Calculated maximum atomic spin moment, degree of spin polarisation near the Fermi level and density of states near the Fermi level of crystals that contain sulfur

This table contains 16 crystals that contain sulfur and their maximum atomic spin moment, degree of spin polarisation near the Fermi level and density of states near the Fermi level, each calculated with PBE in CP2K. The calculations used structures previously relaxed with rev-vdW-DF2.

| crystal | max. spin moment of an atom (μB) | degree of spin polarisation (%) | DOS within 0.2 eV of the Fermi level (states/eV per atom) |
|---|---|---|---|
| Re2SeS3 (P3m1) | 0.325 | 17.0 | 0.775 |
| VPtSe2S2 (P-3m1) | 1.716 | 71.4 | 0.523 |
| ReMoSeS3 (P3m1) | 0.450 | 23.0 | 0.480 |
| CrSbS3 (P3m1) | 3.433 | 98.4 | 0.433 |
| CrPtS4 (P2/m) | 2.931 | 31.2 | 0.427 |
| ReSnS4 (P3m1) | 0.857 | 76.9 | 0.414 |
| ReSnSeS3 (P3m1) | 0.913 | 65.1 | 0.403 |
| Ti2CrSe4S2 (P3m1) | 2.914 | 41.3 | 0.402 |
| V2TeSeS2 (P3m1) | 1.076 | 45.1 | 0.361 |
| NbCrSe2S2 (P2/m) | 2.856 | 16.2 | 0.351 |
| VWTe2S2 (P-6m2) | 0.999 | 49.4 | 0.345 |
| Ti2VSe4S2 (P3m1) | 1.384 | 33.5 | 0.341 |
| Mn2P2Te3S3 (Cm) | 4.410 | 43.9 | 0.299 |
| VSbS3 (P3m1) | 2.313 | 99.4 | 0.239 |
| VWSe2S2 (P3m1) | 1.087 | 43.1 | 0.232 |
| VMoSe3S (P3m1) | 1.134 | 27.9 | 0.159 |

The density of states near the Fermi level ranges from 0.159 states/eV per atom for VMoSe3S to 0.775 states/eV per atom for Re2SeS3. In these data, the density of states near the Fermi level gives no clear indication of the maximum atomic spin moment. The mean density of states near the Fermi level is 0.518 states/eV per atom among the 4 crystals that contain rhenium and 0.343 states/eV per atom among the others. Although ReSnSeS3 and Ti2CrSe4S2 differ little in density of states near the Fermi level, with 0.403 states/eV per atom and 0.402 states/eV per atom, the maximum atomic spin moment is 0.913 μB for ReSnSeS3 and 2.914 μB for Ti2CrSe4S2.